# Mean nearest-neighbour distance, Debye temperature and Poisson's ratio of crystals that contain palladium

The table below gives mean nearest-neighbour distance, Debye temperature and Poisson's ratio for 10 crystals that contain palladium. All values were obtained from MACE-MPA-0 calculations carried out in MACE 0.3.16.

```
crystal          structure  mean nearest-neighbour distance (Å)  elastic Debye temperature (K)  Poisson's ratio
V2FeCoNi6Pd6         I-42m                                2.608                         417.69             0.31
NiPd                P4/nmm                                2.538                         366.43             0.33
CoNi2PdGe4              Pm                                2.380                         346.54             0.31
Pd7RhMo               Fmm2                                2.691                         334.68             0.33
MnNiPdPt              P2/m                                2.678                         332.90             0.32
FePd4                 R-3m                                2.683                         308.37             0.34
NiPdIr2Ge4              Pm                                2.463                         299.94             0.33
Ga2PdPt5            I4/mmm                                2.784                         260.63             0.36
CePdSn        half-Heusler                                2.932                         227.10             0.32
PdPt3Bi7Sb              R3                                2.788                         165.16             0.36
```

As a rule, though not without exceptions, the crystals with the larger mean nearest-neighbour distances show the lower Debye temperatures. Pd7RhMo runs against this trend. Its mean nearest-neighbour distance is larger than that of NiPdIr2Ge4 (2.691 Å against 2.463 Å), yet its Debye temperature is higher (334.68 K against 299.94 K). V2FeCoNi6Pd6 and CoNi2PdGe4 also depart from the trend. Although V2FeCoNi6Pd6 has the larger mean nearest-neighbour distance of the two, 2.608 Å compared with 2.380 Å, its Debye temperature is higher, 417.69 K against 346.54 K.